The table below lists Young's modulus and formation energy for 11 crystals that contain zinc, calculated with r2SCAN+rVV10 in the unnamed code.

| crystal | structure | Young's modulus (GPa) | formation energy (eV/atom) |
|---|---|---|---|
| MgHf2ZnO6 | R3 | 181 | -3.1681 |
| Mg3ZnO4 | Pm-3m | 296 | -2.6679 |
| Mg3ZnO4 | P4/mmm | 294 | -2.6664 |
| MgZnCd2O4 | Amm2 | 58 | -1.6904 |
| Mg2Zn3CdSe3S3 | P31m | 60 | -1.0580 |
| MgZn3Cd2Se3S3 | P31m | 59 | -0.9251 |
| ZnBe3TeSe2S | Cm | 114 | -0.8106 |
| ZnBe3Te2SeS | Cm | 107 | -0.6869 |
| Zn2TeSe | P3m1 | 69 | -0.6422 |
| ZnCoS2 | P-4m2 | 50 | -0.5411 |
| ZnCoTe2 | P-4m2 | 33 | -0.1494 |

The Young's modulus is highest for Mg3ZnO4 (Pm-3m), with 296 GPa, and lowest for ZnCoTe2, with 33 GPa. On the whole, the Young's modulus falls as the formation energy rises: where the formation energy is higher, the Young's modulus is mostly lower. For ZnBe3Te2SeS and MgZnCd2O4 the order is different: ZnBe3Te2SeS has the higher formation energy (-0.6869 eV/atom versus -1.6904 eV/atom), while its Young's modulus (107 GPa) is higher than that of MgZnCd2O4 (58 GPa). The mean Young's modulus is 207 GPa for the 4 crystals that contain oxygen and 70 GPa for the rest.